Values of volume per atom and density for 9 crystals that contain sulfur follow. They were calculated with PBE in VASP 6.6.1. The mean atomic mass requires no calculation, only the formula.

| crystal | mean atomic mass (u) | volume per atom (Å³) | density (g/cm³) |
|---|---|---|---|
| BeS2 (P4mm) | 24.4 | 21.98 | 1.8 |
| Al3S4I (I4) | 42.0 | 23.93 | 2.9 |
| Mg3Zn7S10 (P1) | 42.6 | 21.04 | 3.4 |
| ScInS3 (Immm) | 51.2 | 35.90 | 2.4 |
| As4S (Pm-3m) | 66.3 | 22.38 | 4.9 |
| PdPtS3 (cubic perovskite) | 79.5 | 20.74 | 6.4 |
| Ge3Te2S (P-4m2) | 84.2 | 25.84 | 5.4 |
| WS (NiAs type) | 108.0 | 14.55 | 12.3 |
| PbS (P6_3/mmc) | 119.6 | 32.97 | 6.0 |

The density is highest for WS (12.3 g/cm³) and lowest for BeS2 (1.8 g/cm³). On the whole, the mean atomic mass is higher where the density is higher. The trend does not hold for Al3S4I and ScInS3. Al3S4I has the higher density, 2.9 g/cm³ against 2.4 g/cm³, but its mean atomic mass is lower, 42.0 u against 51.2 u. More room per atom makes ScInS3 less dense than Al3S4I, although its atoms are heavier. The volumes per atom are 35.90 Å³ and 23.93 Å³.